## Crystals that contain manganese and their formation energy, maximum atomic spin moment and volume per atom

For 16 crystals that contain manganese, the formation energy, maximum atomic spin moment and volume per atom were calculated with rVV10. The calculations were run in the unnamed plane-wave code, and the results are collected in the table below. The column of mean atomic masses is derived from the formula, not from the calculations.

| crystal | structure | mean atomic mass (u) | formation energy (eV/atom) | max. spin moment of an atom (μB) | volume per atom (Å³) |
|---|---|---|---|---|---|
| MnGeTe3 | R-3 | 102 | -0.0744 | 3.59 | 28.48 |
| Ti2MnSe2S4 | P3m1 | 49 | -1.0764 | 2.80 | 20.09 |
| MnBrN | P-6m2 | 50 | -0.1827 | 4.30 | 18.82 |
| MnPS3 | C2/m | 36 | -0.4662 | 4.26 | 20.86 |
| MnPSe3 | C2/m | 65 | -0.1855 | 4.19 | 23.97 |
| MnFeCl4 | C2/m | 42 | -1.0451 | 4.34 | 22.08 |
| MnPbCl6 | Pmma | 59 | -0.9490 | 3.59 | 26.68 |
| Mn2Pb2Te5 | P-3m1 | 129 | -0.1561 | 3.89 | 30.00 |
| Mn2AsBr | P3m1 | 66 | -0.0983 | 3.51 | 23.51 |
| MnZnCl4 | C2/m | 44 | -1.2486 | 4.35 | 22.20 |
| Mn2Ge2TeSe2S | Pm | 72 | -0.1863 | 4.30 | 23.12 |
| MnSbS3 | R-3 | 55 | -0.4650 | 2.53 | 21.16 |
| Mn2PBr | P3m1 | 55 | -0.1824 | 3.39 | 22.37 |
| MnPS4 | C2/m | 36 | -0.4618 | 3.43 | 20.89 |
| La2MgMnO6 | R-3 | 45 | -3.0994 | 2.49 | 12.00 |
| MnGa2S4 | P-3m1 | 46 | -0.7393 | 4.27 | 21.26 |

The mean atomic mass and the formation energy tend to increase together. The tendency does not hold for Ti2MnSe2S4 and MnPS4. Of the two, Ti2MnSe2S4 has the higher mean atomic mass, at 49 u compared with 36 u. Its formation energy, however, is lower: -1.0764 eV/atom compared with -0.4618 eV/atom. The formation energy ranges from -3.0994 eV/atom for La2MgMnO6 to -0.0744 eV/atom for MnGeTe3.